Below are the density of states near the Fermi level and maximum atomic spin moment of 7 point defects in crystals that contain palladium. All values come from calculations with LDA in SIESTA. Relaxation of the crystal structures had been done beforehand with PBEsol.

```
crystal      crystal structure                                                             defect  DOS within 0.4 eV of the Fermi level (states/eV per atom)  max. spin moment of an atom (μB)
CoNiPd                   P-3m1                                                           12.5% Zn                                                       1.31                             1.724
Co4PdPt3                  Cmmm                                                           16.7% Ni                                                       1.27                             1.748
Ni2Pd                    P-3m1                                       Pd vacancy, cell of 26 atoms                                                       1.58                             0.766
Fe2PdPt                   Cmmm                                                             25% Au                                                       0.79                             2.826
FeNiPd2                   P2/m  Ni-on-Pd antisite (next to 4 Fe, 2 Ni and 6 Pd), cell of 32 atoms                                                       1.05                             2.966
NiPd                      R-3m                                                           6.25% In                                                       1.47                             0.746
Fe6Co3Ni2Pd               Cmmm                                                           16.7% Ru                                                       1.21                             2.522
```

Among these crystals, the Ni-on-Pd antisite in FeNiPd2 has the largest maximum atomic spin moment, at 2.966 μB, while NiPd with 6.25% In has the smallest, at 0.746 μB. Crystals with a larger maximum atomic spin moment mostly have a lower density of states near the Fermi level.

An exception is the Pd vacancy in Ni2Pd against NiPd with 6.25% In: the Pd vacancy in Ni2Pd has the larger maximum atomic spin moment of the two (0.766 μB against 0.746 μB), yet its density of states near the Fermi level of 1.58 states/eV per atom is higher than that of NiPd with 6.25% In (1.47 states/eV per atom). On average, the maximum atomic spin moment is 2.771 μB for the 3 crystals that contain iron and 1.246 μB for the rest.